Listed below are volume per atom and effective electron mass of 19 crystals that contain boron. All values were calculated with PBEsol using the unnamed plane-wave code.

| crystal | volume per atom (Å³) | electron mass (mₑ) |
|---|---|---|
| Ba3B2As4 (P2_12_12_1) | 30.177 | 0.70 |
| Sr2MgB2Se6 (C2/m) | 23.785 | 0.58 |
| Ga2BSbAs2 (P3m1) | 21.036 | 0.20 |
| Ga5BP6 (Cm) | 18.416 | 0.31 |
| Al2GaIn2B3P8 (Pm) | 17.732 | 0.35 |
| Ga3InB2P6 (C2) | 17.462 | 0.48 |
| AlInB2P4 (Amm2) | 16.594 | 0.51 |
| B5SbAs3P (R3m) | 13.979 | 0.32 |
| Sc4AlBN6 (P3m1) | 12.268 | 0.38 |
| NaBF4 (Cmcm) | 12.163 | 0.64 |
| Ca2LiMg2B3N6 (Fmmm) | 11.177 | 0.38 |
| AlIn2BN4 (I-4) | 11.103 | 0.21 |
| SiPbB2O6 (R-3) | 10.369 | 1.25 |
| AlGa4BN6 (P3m1) | 10.333 | 0.26 |
| InBN2 (Cm) | 10.075 | 0.20 |
| Al2Ga3BN6 (P3m1) | 10.011 | 0.27 |
| Al2InB2N5 (R3m) | 9.513 | 0.47 |
| GaBO3 (R-3c) | 8.602 | 0.57 |
| Al4GaB7N12 (P3m1) | 7.811 | 0.44 |

Sr2MgB2Se6 and GaBO3 match in effective electron mass (0.58 mₑ against 0.57 mₑ) but not in volume per atom (23.785 Å³ against 8.602 Å³). Across these crystals, effective electron mass and volume per atom appear unrelated.